Phosphorus-doped crystals that contain sulfur compared by distance to the site's neighbours and substitution energy

The table lists the distance to the site's neighbours and substitution energy of 10 phosphorus-doped crystals that contain sulfur, calculated with r2SCAN+D3(BJ) in the unnamed code.

| crystal | crystal structure | defect | mean distance to neighbours (Å) | substitution energy (eV) |
|---|---|---|---|---|
| W3MoTe4S4 | Pm | P-doped, cell of 24 atoms | 2.4101 | 1.27 |
| Pt3SnSe6S2 | P3m1 | P-doped, cell of 48 atoms | 2.3856 | 0.55 |
| ZrHfTiS6 | P3m1 | P-doped, cell of 36 atoms | 2.5656 | 2.95 |
| Bi3Te2S | P-3m1 | P-doped, cell of 36 atoms | 2.7485 | 1.40 |
| W3MoS8 | P-6m2 | P-doped, cell of 36 atoms | 2.4060 | 1.97 |
| W2Mo2TeS7 | P3m1 | P-doped, cell of 36 atoms | 2.4109 | 1.77 |
| ZrSnSe2S2 | P2/m | P-doped, cell of 24 atoms | 2.6042 | 2.05 |
| Y2CS | R-3m | P-doped, cell of 28 atoms | 2.7050 | -2.29 |
| Zn2In2S5 | R3m | P-doped, cell of 36 atoms | 2.2433 | 2.36 |
| Mo4Te3S5 | P3m1 | P-doped, cell of 48 atoms | 2.4327 | 1.54 |

In this table the distance to the site's neighbours and the substitution energy show no clear relation. The extremes of substitution energy are P-doped ZrHfTiS6 with 2.95 eV and P-doped Y2CS with -2.29 eV.

We treat the defects as neutral. Their energies refer to exchange of atoms with the pure elements.